For 13 films that contain indium, we calculated the density of states near the Fermi level, work function, mean nearest-neighbour distance and surface energy with PBEsol, using VASP. The results are given below.

| crystal | crystal structure | film | DOS within 0.2 eV of the Fermi level (states/eV per atom) | work function (eV) | mean nearest-neighbour distance (Å) | surface energy (J/m²) |
|---|---|---|---|---|---|---|
| AlInAs2(10-10) | P-3m1 | 13.3 Å | 0.41 | 5.1 | 2.611 | 0.7 |
| In2BSb3(100) | Imm2 | 6.3 Å | 0.27 | 4.6 | 2.458 | 0.5 |
| InNi(110) | CsCl type | 8.8 Å | 0.59 | 4.5 | 2.630 | 1.1 |
| InAg3(111) | Cu3Au type | 9.6 Å | 0.39 | 4.5 | 2.901 | 0.8 |
| InNi3Bi(11-20) | P-6m2 | 6.4 Å | 0.85 | 4.5 | 2.515 | 1.0 |
| In2TeSe(11-20) | R-3m | 8.5 Å | 0.26 | 4.3 | 2.849 | 0.3 |
| In2AuSn2(010) | Fmm2 | 9.7 Å | 0.44 | 4.2 | 2.991 | 0.4 |
| ScIn3(111) | Cu3Au type | 10.3 Å | 0.55 | 4.1 | 3.069 | 0.7 |
| In4NiAg(100) | I422 | 13.3 Å | 0.47 | 4.0 | 2.683 | 0.7 |
| Li2InNi(110) | F-43m | 8.7 Å | 0.55 | 4.0 | 2.560 | 1.0 |
| In6Sn(110) | C2/m | 9.7 Å | 0.42 | 3.9 | 3.133 | 0.4 |
| LaInPd2(10-10) | P6_3/mmc | 4.0 Å | 0.73 | 3.3 | 2.683 | 1.4 |
| La2InNi2(100) | P4/mbm | 3.8 Å | 0.77 | 2.5 | 2.506 | 1.1 |

Where the surface energy is higher, the density of states near the Fermi level is usually higher too. The trend does not hold for InAg3(111) and In2AuSn2(010). Although the surface energy of InAg3(111) is higher (0.8 J/m² compared with 0.4 J/m²), its density of states near the Fermi level is lower, at 0.39 states/eV per atom against 0.44 states/eV per atom. The comparison of InNi(110) with InNi3Bi(11-20) gives another counterexample. Of the two, InNi(110) has the higher surface energy, 1.1 J/m² against 1.0 J/m². Its density of states near the Fermi level, however, is lower than that of InNi3Bi(11-20), 0.59 states/eV per atom against 0.85 states/eV per atom. Of the crystals in the table, InNi3Bi(11-20) has the highest density of states near the Fermi level (0.85 states/eV per atom) and In2TeSe(11-20) the lowest density of states near the Fermi level (0.26 states/eV per atom).